**Crystals that contain germanium, calculated formation energy and mean nearest-neighbour distance**

This memo covers 21 crystals that contain germanium. Their formation energy and mean nearest-neighbour distance were calculated with CP2K using PBE, and the results are tabulated below.

| crystal | structure | formation energy (eV/atom) | mean nearest-neighbour distance (Å) |
|---|---|---|---|
| Si5Ge2C3 | Imm2 | 0.541 | 2.04 |
| TiSi2Ge4Sn | P222_1 | 0.216 | 2.49 |
| Si7Ge2Pb | R3m | 0.160 | 2.41 |
| SiGe | P6_3mc | 0.032 | 2.42 |
| Ge9Sn | R3m | 0.029 | 2.52 |
| Si7Ge3 | Imm2 | 0.028 | 2.39 |
| V2WGe6 | C222 | -0.025 | 2.62 |
| CaGeCS | Pmm2 | -0.081 | 2.22 |
| CoNi2Ge6 | I4/mmm | -0.106 | 2.48 |
| TaCo6Ge6 | P6/mmm | -0.119 | 2.45 |
| Ti2Ge | R-3m | -0.131 | 2.53 |
| Zn2Ge2As3P | C2 | -0.189 | 2.43 |
| Co2SiGe | P2_1 | -0.280 | 2.34 |
| Co4Si3Ge | R3 | -0.379 | 2.33 |
| Ti4AlSi4Ge3 | C2 | -0.440 | 2.59 |
| CaNiGeH | P4/nmm | -0.475 | 2.34 |
| LaVGe3 | P6_3/mmc | -0.525 | 2.68 |
| Pd6Si2Ge | P-62m | -0.580 | 2.50 |
| Zr4CdGeC2 | P-6m2 | -0.734 | 2.50 |
| Sc2GeSe4 | I-4m2 | -1.223 | 2.69 |
| ZrGe3O8 | C222 | -1.869 | 1.95 |

The formation energy shows no clear dependence on the mean nearest-neighbour distance in these results.

Whether each of these crystals can actually be prepared is not shown by such calculations, and some of them are purely hypothetical.